This report covers 9 crystals that contain lead. Their formation energy and density were obtained from SevenNet-0 calculations carried out with SevenNet. Unlike the other columns, the mean atomic mass needs no calculation. It follows from the formula.

| crystal | formation energy (eV/atom) | density (g/cm³) | mean atomic mass (u) |
|---|---|---|---|
| SrTiSnPbO6 (P4/mmm) | -2.2765 | 7.018 | 55.74 |
| SrPbO3 (Cmcm) | -1.7646 | 7.540 | 68.56 |
| TiPb2BiO6 (Fm-3m) | -1.6066 | 8.780 | 76.72 |
| Ba2Hf3PbO9 (P4/mmm) | -3.1388 | 8.758 | 77.42 |
| HfSnPb2O6 (R3m) | -2.0286 | 9.319 | 80.76 |
| LaTaPb2O6 (P4/mmm) | -2.0335 | 8.440 | 83.03 |
| HgPbO3 (Cmcm) | -0.5946 | 10.207 | 91.16 |
| Zn2Ge2Pb (I4/mmm) | 0.0905 | 7.656 | 96.64 |
| La4InSnPb4 (P4/m) | -0.5815 | 8.360 | 161.80 |

Zn2Ge2Pb has the highest formation energy in the table, at 0.0905 eV/atom, and Ba2Hf3PbO9 has the lowest formation energy, at -3.1388 eV/atom. Crystals with a higher mean atomic mass tend to have a higher formation energy as well, though this is not a strict rule. The tendency does not hold for LaTaPb2O6 and TiPb2BiO6. The mean atomic mass of LaTaPb2O6 is higher, 83.03 u compared with 76.72 u, but its formation energy, -2.0335 eV/atom, is lower than that of TiPb2BiO6, -1.6066 eV/atom. With nearly equal mean atomic mass (76.72 u and 77.42 u), TiPb2BiO6 and Ba2Hf3PbO9 still end up with quite different values of the formation energy, -1.6066 eV/atom and -3.1388 eV/atom.